Table of maximum gap near the Fermi level, defect formation energy and maximum shift of a host atom for copper interstitials in crystals that contain oxygen

The table lists the maximum gap near the Fermi level, defect formation energy and maximum shift of a host atom of 8 copper interstitials in crystals that contain oxygen, calculated with PBE in the unnamed code.

```
crystal    crystal structure                                                                       defect  max. gap near the Fermi level (eV)  defect formation energy (eV)  max. shift of a host atom (Å)
Ta2O5                   Cmmm   Cu interstitial, +1.5% biaxial strain in the (001) plane, cell of 43 atoms                                1.19                         2.307                           0.15
SrCeO3                  P3m1  Cu interstitial, −1.5% biaxial strain in the (0001) plane, cell of 46 atoms                                1.03                         2.419                           0.24
TaInO4                  P2/c                                            Cu interstitial, cell of 25 atoms                                1.72                         3.812                           0.25
FeAgMo2O8                 P2                                            Cu interstitial, cell of 25 atoms                                0.24                         1.125                           0.33
MgAlInO4                 R3m                                            Cu interstitial, cell of 29 atoms                                1.09                         4.241                           0.61
ScGaO3                    Cm                                            Cu interstitial, cell of 31 atoms                                1.07                         3.274                           0.65
ZnCdO2                 P-4m2                                            Cu interstitial, cell of 33 atoms                                0.29                         1.565                           0.95
Na2O            antifluorite                                            Cu interstitial, cell of 49 atoms                                1.39                         3.067                           1.16
```

The Cu interstitial in MgAlInO4 has the highest defect formation energy in the table, 4.241 eV, and the Cu interstitial in FeAgMo2O8 the lowest, 1.125 eV. Crystals with a larger maximum gap near the Fermi level mostly have a higher defect formation energy as well. The tendency does not hold for the Cu interstitial in Ta2O5 and the Cu interstitial in ScGaO3. Although the Cu interstitial in Ta2O5 has the larger maximum gap near the Fermi level, 1.19 eV against 1.07 eV, its defect formation energy of 2.307 eV is lower than the 3.274 eV of the Cu interstitial in ScGaO3. The Cu interstitial in Na2O also runs against the tendency. Its maximum gap near the Fermi level is larger than that of the Cu interstitial in MgAlInO4 (1.39 eV against 1.09 eV), yet its defect formation energy is lower than that of the Cu interstitial in MgAlInO4 (3.067 eV against 4.241 eV). All defects are neutral, and defect energies refer to atoms exchanged with the pure elements.